Point defects in crystals that contain oxygen: computed maximum gap near the Fermi level and maximum atomic spin moment

r2SCAN calculations with VASP 6.6.1 were performed for 9 point defects in crystals that contain oxygen, and the resulting maximum gap near the Fermi level and maximum atomic spin moment are given in the table.

```
crystal,crystal structure,defect,max. gap near the Fermi level (eV),max. spin moment of an atom (μB)
YBiO4,I4_1/amd,"Ba-doped, cell of 24 atoms",0.586,0.20
AlGaO3,R3c,"Al vacancy, cell of 39 atoms",3.916,0.52
TaAgO3,R-3c,"Ag vacancy, cell of 39 atoms",2.379,0.10
In2O3,R-3c,3.57% Li,1.762,0.19
Sr3P2O8,R-3m,"Sr vacancy (6-fold site), cell of 51 atoms",6.355,0.12
Ta2O5,Cmmm,25% Sn,2.666,0.14
SiO2,P3_221,4.17% Li,4.973,0.67
Mg5ZnO6,Cmmm,"Mg vacancy (site 3 of 3), cell of 23 atoms",4.088,0.24
GeSn3O8,R-3,"Sn vacancy, cell of 23 atoms",0.776,0.63
```

For the crystals considered here, maximum atomic spin moment and maximum gap near the Fermi level vary largely independently of each other. Among the crystals listed, the Sr vacancy in Sr3P2O8 exhibits the largest maximum gap near the Fermi level, at 6.355 eV, while Ba-doped YBiO4 exhibits the smallest, at 0.586 eV.